# Change in volume per atom and distance to the site's neighbours in point defects in crystals that contain silicon

This table gives calculated values of the change in volume per atom and distance to the site's neighbours for 9 point defects in crystals that contain silicon. The calculations were carried out with r2SCAN in GPAW 26.7.0.

| crystal | crystal structure | defect | change in volume (%) | mean distance to neighbours (Å) |
|---|---|---|---|---|
| HfSiC2 | P6_3mc | 25% N | -2.612 | 2.023 |
| PtSi | Pnma | 25% Pd | -0.494 | 2.680 |
| Si7Ge | Pm | Ga-doped, cell of 32 atoms | 0.078 | 2.404 |
| Si | Ia-3 | As-doped, cell of 32 atoms | 0.103 | 2.446 |
| V6SiAs | Pm-3 | Ge-doped, cell of 32 atoms | 0.188 | 2.652 |
| Li2Si | R-3m | 25% Ag | 0.411 | 2.868 |
| K2SiF6 | Fm-3m | Rb-doped, cell of 36 atoms | 1.739 | 2.930 |
| Hf2SiC | Imm2 | 25% Sn | 4.296 | 2.370 |
| SiC | zinc blende | 12.5% P | 7.484 | 2.174 |

Sorting the crystals by distance to the site's neighbours reveals no consistent pattern in their change in volume per atom. In this set, Rb-doped K2SiF6 stands at the top in distance to the site's neighbours, with 2.930 Å, and HfSiC2 with 25% N at the bottom, with 2.023 Å.